# Computed minimum direct gap, Young's modulus and elastic constant C44 for crystals that contain boron

With PBEsol in SIESTA, the minimum direct gap, Young's modulus and elastic constant C44 were calculated for 7 crystals that contain boron, and the table collects the results.

```
crystal     structure  minimum direct gap (eV)  Young's modulus (GPa)  C44 (GPa)
GaBP2           P-4m2                      0.7                 201.54         99
BAs       zinc blende                      3.3                 275.28        139
B2PN            P-4m2                      0.3                 487.40        248
VBS4              I-4                      0.5                  32.41         11
GaCu2BS4        I-42m                      0.8                 117.85         59
AlB2As3          P3m1                      0.9                 179.41         60
BP               R-3m                      2.3                 352.09        137
```

The elastic constant C44 of B2PN, 248 GPa, is the highest in the table, and that of VBS4, 11 GPa, is the lowest. A higher elastic constant C44 mostly goes with a higher Young's modulus.

A counterexample is BAs, whose elastic constant C44 of 139 GPa is higher than the 137 GPa of BP, while its Young's modulus, 275.28 GPa, is lower than the 352.09 GPa found for BP. Among the crystals, 3 contain phosphorus. Their mean elastic constant C44 is 161 GPa, that of the others 67 GPa.